Computed gap between filled and empty levels and maximum atomic spin moment for a set of point defects in crystals that contain tantalum

The table lists the gap between filled and empty levels and maximum atomic spin moment of 15 point defects in crystals that contain tantalum, all calculated with HSE06 in VASP. The crystal structures had been relaxed with r2SCAN before these calculations.

```
crystal	crystal structure	defect	gap between filled and empty levels (eV)	max. spin moment of an atom (μB)
CaTaAlO5	C2/c	Ge-doped, cell of 32 atoms	0.0	0.3
TaVO5	P2_1/m	10% N	0.0	0.5
LiTaO3	R3c	Se-doped, cell of 40 atoms	0.0	0.5
KTaO3	cubic perovskite	16.7% N	0.0	0.6
Ba2ScTaO6	P4/mmm	Ba vacancy, cell of 29 atoms	0.0	0.3
SrTa2O6	P4/mmm	Sr interstitial, cell of 37 atoms	0.0	0.0
Ta2O5	Cmmm	8.33% Pd	0.2	0.4
TaCr3Ag2S8	R-3m	S vacancy (next to 1 Ag and 3 Cr), cell of 27 atoms	1.0	3.1
Ta3N5	Cmcm	Ru-doped, cell of 48 atoms	1.4	2.0
ScZrTaO6	P4_2nm	Ta vacancy, cell of 35 atoms	1.8	1.1
TaInO4	P2/c	Re-doped, cell of 24 atoms	1.9	1.7
LaTaO4	P2_1/c	Mo-doped, cell of 24 atoms	1.9	0.8
Y3TaO7	Cmcm	Mo-doped, cell of 44 atoms	2.1	0.8
YTaO4	P2/c	Ru-doped, cell of 24 atoms	2.6	2.1
MgTa2O6	P4_2/mnm	Cu-doped, cell of 36 atoms	3.3	0.8
```

The largest maximum atomic spin moment belongs to the S vacancy in TaCr3Ag2S8 (3.1 μB), the smallest maximum atomic spin moment to the Sr interstitial in SrTa2O6 (0.0 μB). The gap between filled and empty levels and the maximum atomic spin moment tend to rise together: a larger gap between filled and empty levels usually comes with a larger maximum atomic spin moment. Compare Cu-doped MgTa2O6 with the S vacancy in TaCr3Ag2S8: a larger gap between filled and empty levels for Cu-doped MgTa2O6 (3.3 eV against 1.0 eV) comes with a smaller maximum atomic spin moment (0.8 μB against 3.1 μB). Another exception: Mo-doped Y3TaO7 has a larger gap between filled and empty levels than Ru-doped Ta3N5 (2.1 eV against 1.4 eV), yet its maximum atomic spin moment is smaller, 0.8 μB compared with 2.0 μB.